### Crystals that contain gallium and their maximum zone-centre phonon frequency without LO shift and band gap

The table below lists maximum zone-centre phonon frequency without LO shift and band gap for 6 crystals that contain gallium. All values were calculated with PBEsol in Quantum ESPRESSO.

| crystal | max. phonon at Γ, no LO shift (cm⁻¹) | band gap (eV) |
|---|---|---|
| GaSiO3 (P-31m) | 799 | 3.764 |
| YAl2GaN4 (P3m1) | 789 | 1.861 |
| GaBr3 (R-3c) | 201 | 0.775 |
| Al2GaSb2As (I-4m2) | 345 | 0.385 |
| GaIn4As4P (I-4m2) | 306 | 0.000 |
| TaGaCu2 (Heusler) | 192 | 0.000 |

Crystals with a larger band gap mostly have a higher maximum zone-centre phonon frequency without LO shift as well. It is a tendency, not a strict rule. GaBr3 and Al2GaSb2As go against this. GaBr3 has the larger band gap, 0.775 eV against 0.385 eV. Yet its maximum zone-centre phonon frequency without LO shift is lower, 201 cm⁻¹ against 345 cm⁻¹.